A comparison of maximum atomic spin moments across crystals that contain oxygen

This section turns to 19 crystals that contain oxygen, whose maximum atomic spin moments were computed with PBEsol as implemented in GPAW and are listed in the table that follows. Before these calculations were carried out, the crystal structures had been relaxed with a different method, LDA. Unlike the other columns, the mean atomic mass is not calculated but simply follows from the formula of each crystal. It should be kept in mind that such calculations do not establish whether every one of these crystals can be synthesised, and some are known only as hypothetical structures.

| crystal | structure | max. spin moment of an atom (μB) | mean atomic mass (u) |
|---|---|---|---|
| AlRuBi2O6 | I4/m | 0.74 | 64.2 |
| VIr3O8 | C2/m | 0.59 | 63.0 |
| BiFeO3 | R3c | 2.38 | 62.6 |
| AlFeBi2O6 | I4/m | 0.86 | 59.7 |
| Hf2TiNbO8 | Cmm2 | 0.37 | 52.1 |
| ZnCu2SnO4 | P-3m1 | 0.00 | 46.9 |
| Sr2ZrRuO6 | I4/m | 1.37 | 46.4 |
| CaCeCoO4 | Aem2 | 0.59 | 43.3 |
| TaNbV2O8 | C2/m | 1.46 | 42.0 |
| NbVO4 | P-4m2 | 1.62 | 34.6 |
| VOF | P2_1/c | 1.85 | 28.6 |
| VOF | R-3m | 1.86 | 28.6 |
| VOF | Pnma | 1.84 | 28.6 |
| VOF | R-3 | 1.83 | 28.6 |
| FeSiGeO6 | P2 | 3.01 | 28.1 |
| Mn2P2O7 | P2_1/c | 4.41 | 25.8 |
| Mn2P2O7 | C2/m | 4.41 | 25.8 |
| FeHO2 | Cmcm | 0.93 | 22.2 |
| Li2MnO3 | C2/m | 2.57 | 19.5 |

On the whole, crystals with a larger maximum atomic spin moment tend to have a lower mean atomic mass, although the tendency is not without exceptions. An exception can be seen in BiFeO3 compared with FeHO2, since BiFeO3 has a larger maximum atomic spin moment (2.38 μB as opposed to 0.93 μB) but a higher mean atomic mass (62.6 u as opposed to 22.2 u). The mean maximum atomic spin moment is 3.80 μB among the 3 crystals that contain manganese and 1.33 μB among those that do not.